### Computed bulk modulus, lattice parameter a and Debye temperature of crystals of space group Pc that contain nitrogen

The data set covers 6 crystals of space group Pc that contain nitrogen. For each crystal it gives bulk modulus, lattice parameter a and Debye temperature, calculated with SevenNet-0 using SevenNet.

| crystal | bulk modulus (GPa) | a (Å) | elastic Debye temperature (K) |
|---|---|---|---|
| Cd2SiGeN4 | 154.73 | 5.3927 | 474.85 |
| HfCd2SiN4 | 130.94 | 5.5929 | 361.46 |
| Mg2SiSnN4 | 142.17 | 5.3042 | 597.77 |
| TaNbN2 | 324.40 | 4.1509 | 537.25 |
| Mg2SiGeN4 | 158.01 | 5.1329 | 694.72 |
| Zn2SiGeN4 | 177.27 | 5.1484 | 614.36 |

The lattice parameters a mostly run against the bulk moduli. A crystal with a higher bulk modulus usually has a smaller lattice parameter a. Compare Cd2SiGeN4 with Mg2SiSnN4. The bulk modulus of Cd2SiGeN4, 154.73 GPa, is higher than the 142.17 GPa of Mg2SiSnN4. The lattice parameter a of Cd2SiGeN4, 5.3927 Å, is larger than the 5.3042 Å of Mg2SiSnN4. This goes against the tendency. The bulk modulus ranges from 130.94 GPa for HfCd2SiN4 to 324.40 GPa for TaNbN2.